We look at 6 point defects in crystals that contain zirconium in this table. The density of states near the Fermi level, outward shift of the neighbours and defect formation energy were calculated with PBE, using VASP.

```
crystal  crystal structure                                                                   defect  DOS within 0.4 eV of the Fermi level (states/eV per atom)  mean outward shift of neighbours (Å)  defect formation energy (eV)
ZrNbF6               Fm-3m                                      Zr-on-Nb antisite, cell of 32 atoms                                                        0.8                                -0.017                         -2.95
ZrN                   Cmcm  N vacancy, +2.25% biaxial strain in the (10-10) plane, cell of 31 atoms                                                        0.3                                 0.064                         -0.19
Zr3NbC4               R-3m                               C vacancy (next to 6 Zr), cell of 31 atoms                                                        0.3                                 0.076                          1.12
ZrAs              P6_3/mmc                               As vacancy (site 1 of 2), cell of 31 atoms                                                        0.5                                -0.021                          1.28
ZrHf4N5               R-3m                               Hf vacancy (site 1 of 2), cell of 29 atoms                                                        0.3                                 0.084                          1.92
ZrSi                  Cmcm                                      Zr-on-Si antisite, cell of 28 atoms                                                        0.5                                 0.091                          2.13
```

In most cases a higher defect formation energy goes with a larger outward shift of the neighbours. Compare the As vacancy in ZrAs with the N vacancy in ZrN. The defect formation energy is 1.28 eV for the As vacancy in ZrAs and -0.19 eV for the N vacancy in ZrN. By the tendency, you would expect the opposite of what we find: the outward shift of the neighbours of the As vacancy in ZrAs is smaller, -0.021 Å against 0.064 Å. The outward shift of the neighbours spans a range from -0.021 Å for the As vacancy in ZrAs to 0.091 Å for the Zr-on-Si antisite in ZrSi.

The defect energies are for neutral defects, with atoms exchanged with the pure elements.